This table holds calculated effective hole mass and band gap for 7 crystals of two elements. The method is LDA, the program SIESTA 5.4.2. All structures had first been relaxed, using PBE+D3(BJ).

```
crystal	structure	hole mass (mₑ)	band gap (eV)
GeP	C2/m	0.17	0.31
Bi2S3	Pnma	1.28	1.11
SnO	Cmc2_1	0.90	1.11
GaS	P6_3/mmc	0.37	1.47
SiSe2	Ibam	1.16	1.50
PbO	Pmn2_1	3.01	1.63
SiS2	Ibam	1.44	2.36
```

Of all entries, PbO has the largest effective hole mass (3.01 mₑ) and GeP the smallest (0.17 mₑ). In most cases, the crystals with the larger effective hole mass also have the larger band gap. Bi2S3 and GaS run against this: Bi2S3 has the larger effective hole mass (1.28 mₑ against 0.37 mₑ), yet its band gap is smaller (1.11 eV against 1.47 eV).